I run PBEsol calculations in GPAW 26.7.0 for 7 crystals of space group C2/m that contain nitrogen, and the table shows the resulting volumes per atom. The mean atomic mass is not a calculated result. It follows from the formula alone.

<table>
<tr><th>crystal</th><th>volume per atom (Å³)</th><th>mean atomic mass (u)</th></tr>
<tr><td>KNa2N9</td><td>15.9</td><td>17.6</td></tr>
<tr><td>Sc3In2N5</td><td>11.7</td><td>43.5</td></tr>
<tr><td>TiTaNbN3</td><td>10.1</td><td>60.6</td></tr>
<tr><td>Ta3CN2</td><td>10.7</td><td>97.1</td></tr>
<tr><td>YSc3In2P2N4</td><td>14.9</td><td>47.6</td></tr>
<tr><td>YSc3In2P5N</td><td>18.6</td><td>51.9</td></tr>
<tr><td>ZrTi5N6</td><td>9.8</td><td>34.6</td></tr>
</table>

In this table, the volume per atom does not follow the mean atomic mass in any clear way. Of all the crystals here, YSc3In2P5N comes out with the largest volume per atom (18.6 Å³), while ZrTi5N6 has the smallest (9.8 Å³). The crystals that contain indium (3 of them) have a mean volume per atom of 15.1 Å³, the others one of 11.6 Å³.